**Minimum optical phonon frequency and density in a set of crystals that contain chlorine**

This table presents the minimum optical phonon frequency and density of 17 crystals that contain chlorine. The values were computed with PBE+D3(BJ) using VASP 6.6.1.

| crystal | structure | min. optical phonon at Γ (cm⁻¹) | density (g/cm³) |
|---|---|---|---|
| NiCl2 | R-3m | 168.2 | 3.67 |
| Li2ICl | P4mm | 114.4 | 3.28 |
| NiICl | R3m | 110.4 | 5.14 |
| MgCl2 | Cmcm | 74.3 | 2.07 |
| HfTiN2Cl2 | P2_1/m | 72.0 | 5.03 |
| K2CaH2Cl2 | P4/mmm | 52.4 | 1.76 |
| ZnCl2 | P4_2/nmc | 45.6 | 3.13 |
| LaTeCl | P6_3mc | 44.9 | 5.10 |
| Rb2CaH2Cl2 | P4/mmm | 41.4 | 2.42 |
| BiSbI3Cl3 | P3 | 39.4 | 4.72 |
| MnPbI2Cl2 | P2/m | 38.7 | 5.15 |
| ZrHfCl4F4 | P2 | 30.5 | 3.60 |
| TiZnCl2O2 | Pmm2 | 12.7 | 3.58 |
| InTeCl | P6_3mc | -28.1 | 5.04 |
| Ca3Ga2Cl2O5 | I4/mmm | -64.9 | 4.02 |
| CdSCl | P2_1/m | -247.1 | 4.46 |
| BeCl2 | fluorite | -303.3 | 2.55 |

No clear relation between the minimum optical phonon frequency and the density appears in this table. Although the minimum optical phonon frequency of ZnCl2 (45.6 cm⁻¹) is close to that of LaTeCl (44.9 cm⁻¹), the two differ markedly in density, with 3.13 g/cm³ and 5.10 g/cm³. The negative entries among the phonon frequencies represent imaginary modes, and a structure that has them is not stable in the form for which they were computed.